### Surface energy and work function, films that contain molybdenum

Surface energy and work function were calculated for 12 films that contain molybdenum with r2SCAN in VASP and are collected below.

| crystal | crystal structure | film | surface energy (J/m²) | work function (eV) |
|---|---|---|---|---|
| MoB2(11-20) | P6/mmm | 10.6 Å | 2.18 | 5.31 |
| InMoO4(010) | Cmmm | 6.8 Å | 0.72 | 5.12 |
| W3Mo2(010) | Fmmm | 8.9 Å | 3.31 | 4.79 |
| TaW3Mo(010) | Fmm2 | 9.0 Å | 3.22 | 4.77 |
| W4Mo3(110) | I4/mmm | 11.1 Å | 3.34 | 4.69 |
| TiNb2Mo3(110) | P4/mmm | 6.7 Å | 2.58 | 4.66 |
| MoSiC2(11-20) | P3m1 | 7.7 Å | 2.03 | 4.60 |
| Ag2Mo3(100) | C2/m | 6.8 Å | 2.85 | 4.40 |
| Mo2C(10-10) | P-31m | 18.0 Å | 3.13 | 4.40 |
| MoSi2(0001) | P6_222 | 4.4 Å | 2.16 | 4.17 |
| V6Mo(11-20) | R-3 | 16.7 Å | 3.07 | 4.16 |
| MgMoN2(11-20) | P6_3/mmc | 5.8 Å | 3.35 | 3.34 |

Checked surface energy against work function: no clear connection in these data. Pair W3Mo2(010)/MgMoN2(11-20). Surface energy: 3.31 J/m²/3.35 J/m², nearly equal. Work function: 4.79 eV/3.34 eV, clearly apart. Range of work function: from 3.34 eV for MgMoN2(11-20) to 5.31 eV for MoB2(11-20).